Calculations with PBE, run in PySCF 2.15.1, provide the band gap, ionisation energy and electron affinity of the 17 films with (110) faces listed below. The crystal structures used in these calculations had previously been relaxed with PBEsol.

| crystal | crystal structure | film | band gap (eV) | ionisation energy (eV) | electron affinity (eV) |
|---|---|---|---|---|---|
| In2BiP(110) | – | 8 Å, Bi at the surface | 0.2 | 3.5 | 3.34 |
| TiNiSn(110) | half-Heusler | 4.1 Å | 0.2 | 4.1 | 3.96 |
| HgTe(110) | zinc blende | 13.8 Å | 0.4 | 4.5 | 4.07 |
| InAs(110) | zinc blende | 6.4 Å | 0.4 | 4.8 | 4.37 |
| GaIn2N3(110) | – | 11 Å, Ga at the surface | 0.4 | 5.5 | 5.09 |
| Pb3TeSe2(110) | I4/mmm | 9.3 Å | 0.6 | 4.4 | 3.77 |
| ScIn2N3(110) | – | 11 Å, Sc at the surface | 0.6 | 3.4 | 2.78 |
| Pb3TeSeS(110) | I4mm | 9.3 Å | 0.7 | 4.4 | 3.66 |
| PbSe(110) | rock salt | 13.1 Å | 0.8 | 4.6 | 3.82 |
| GaSb(110) | zinc blende | 4.3 Å | 0.9 | 4.7 | 3.77 |
| InP(110) | – | 8 Å, P at the surface | 1.3 | 5.2 | 3.89 |
| SnS2(110) | I-42d | 10.2 Å | 1.5 | 6.5 | 4.99 |
| CdTe(110) | zinc blende | 7.0 Å | 1.6 | 5.2 | 3.56 |
| AlP(110) | zinc blende | 3.9 Å | 2.3 | 6.1 | 3.81 |
| AlN(110) | zinc blende | 7.7 Å | 2.4 | 5.4 | 3.01 |
| ZnS(110) | zinc blende | 7.6 Å | 2.5 | 6.1 | 3.52 |
| ZnSe(110) | zinc blende | 4.0 Å | 2.6 | 5.7 | 3.04 |

As a rule, those crystals whose ionisation energy is higher also have a band gap that is larger. An exception is GaIn2N3(110) compared with PbSe(110). Its ionisation energy is higher: 5.5 eV versus 4.6 eV. Its band gap is smaller: 0.4 eV versus 0.8 eV. Similarly, whereas InAs(110) has a higher ionisation energy than Pb3TeSeS(110) (4.8 eV and 4.4 eV respectively), the band gap of InAs(110) is smaller than that of Pb3TeSeS(110), with values of 0.4 eV and 0.7 eV. GaIn2N3(110) and AlN(110) have nearly the same ionisation energy, 5.5 eV and 5.4 eV, yet their band gaps differ clearly, at 0.4 eV and 2.4 eV.